### Data on volume per atom, formation energy, minimum optical phonon frequency and maximum zone-centre phonon frequency without LO shift for crystals that contain boron

Listed below are 14 crystals that contain boron with their volume per atom, formation energy, minimum optical phonon frequency and maximum zone-centre phonon frequency without LO shift, all calculated with rVV10 in the unnamed code.

```
crystal    structure  volume per atom (Å³)  formation energy (eV/atom)  min. optical phonon at Γ (cm⁻¹)  max. phonon at Γ, no LO shift (cm⁻¹)
Al2B2AsN3       Pmm2                14.353                       −0.45                            30.04                                1104.7
InBP2          P-6m2                24.215                        0.95                          −198.18                                 509.8
BAs             Fmm2                19.368                        0.39                           132.54                                 804.0
AlBSeC          P3m1                12.778                        0.28                            81.40                                 956.0
B6SbN5           R32                11.788                       −0.33                          −218.37                                1399.3
B3SbN2      P6_3/mmc                14.391                        1.43                          −461.23                                1207.6
AgBP2S6           C2                21.122                       −0.20                            47.71                                 624.7
AlGaB2Sb4       Pmm2                26.696                        0.69                          −228.89                                 635.6
AlB5Sb6        P-62m                25.544                        0.82                          −165.39                                 731.1
B6PN5            R32                10.518                       −0.85                          −221.66                                1410.6
AlGaB2N4        Pmm2                11.264                       −0.69                            28.13                                1289.6
AlB5As6        P-62m                20.499                        0.41                          −134.87                                 829.3
AlB2PN2           Cm                13.736                       −0.59                           −65.31                                1156.4
AlGa2BAs4       Pmm2                25.054                        0.32                          −164.29                                 614.2
```

Values of formation energy range from −0.85 eV/atom for B6PN5 up to 1.43 eV/atom for B3SbN2. Volume per atom and formation energy tend to rise together here: where the volume per atom is larger, the formation energy is usually higher too. For AlGa2BAs4 (volume per atom 25.054 Å³, formation energy 0.32 eV/atom) and B3SbN2 (volume per atom 14.391 Å³, formation energy 1.43 eV/atom), the tendency fails: the larger volume per atom belongs to AlGa2BAs4, yet its formation energy is lower. A negative phonon frequency in the table represents an imaginary frequency. This shows that the structure is not stable in its present form. Whether every one of these crystals can be made is not shown by calculations like these, and some exist only on paper.